**A table of change in volume per atom, distance to the site's neighbours and maximum gap near the Fermi level for point defects in crystals that contain beryllium**

We begin with a table of 19 point defects in crystals that contain beryllium. It shows the change in volume per atom, distance to the site's neighbours and maximum gap near the Fermi level of each crystal, calculated in the unnamed plane-wave code with r2SCAN.

| crystal | crystal structure | defect | change in volume (%) | mean distance to neighbours (Å) | max. gap near the Fermi level (eV) |
|---|---|---|---|---|---|
| BeCdGe2P4 | I-4 | Pb-doped, cell of 40 atoms | 1.71 | 2.60 | 1.0 |
| Na2Be2O3 | P2_1/c | Hg-doped, cell of 28 atoms | 3.74 | 2.45 | 2.6 |
| BeTe | zinc blende | 12.5% S | -4.81 | 2.23 | 2.2 |
| Ca2Be4As3P | Cm | Si-doped, cell of 50 atoms | -0.10 | 2.28 | 0.8 |
| KBe2BO3F2 | R32 | N-doped, cell of 36 atoms | 0.76 | 1.44 | 4.0 |
| BeO | P4_2/mnm | Au-doped, cell of 64 atoms | 3.64 | 2.09 | 3.8 |
| BeSnAsP | Cc | B-doped, cell of 32 atoms | -1.36 | 2.07 | 0.6 |
| BeCd3S4 | P-43m | P-doped, cell of 32 atoms | 0.15 | 2.17 | 1.8 |
| BeSiN2 | Pna2_1 | Ga-doped, cell of 64 atoms | 0.81 | 1.89 | 5.7 |
| BeSnAs2 | I-42d | 25% In | -0.29 | 2.62 | 0.9 |
| BeCdGe2As4 | I-4 | Bi-doped, cell of 40 atoms | 2.27 | 2.82 | 0.2 |
| CsBe2BO3F2 | R32 | Cl-doped, cell of 36 atoms | 3.23 | 1.79 | 6.0 |
| BeAg2SnS4 | I-4 | In-doped, cell of 32 atoms | -0.14 | 2.46 | 1.4 |
| BeCdSn2P4 | I-4 | In-doped, cell of 32 atoms | -0.15 | 2.54 | 1.1 |
| MgBe4Se4S | Imm2 | Br-doped, cell of 50 atoms | 1.03 | 2.61 | 2.9 |
| ZnBeTe2 | I-42d | B-doped, cell of 32 atoms | -1.89 | 2.45 | 1.3 |
| MgBe3O4 | I-42m | Ga-doped, cell of 64 atoms | 0.80 | 1.98 | 5.2 |
| BeCd3Se2S2 | Cmm2 | In-doped, cell of 32 atoms | 4.26 | 2.63 | 1.4 |
| BeCdHgSe3 | P3m1 | Al-doped, cell of 24 atoms | 3.71 | 2.50 | 0.4 |

The change in volume per atom ranges from -4.81 % for BeTe with 12.5% S to 4.26 % for In-doped BeCd3Se2S2. The maximum gap near the Fermi level does not follow the change in volume per atom in any clear way here. For Au-doped BeO the change in volume per atom is 3.64 % and for Al-doped BeCdHgSe3 it is 3.71 %, almost the same value. The maximum gap near the Fermi level, on the other hand, is 3.8 eV for Au-doped BeO and 0.4 eV for Al-doped BeCdHgSe3.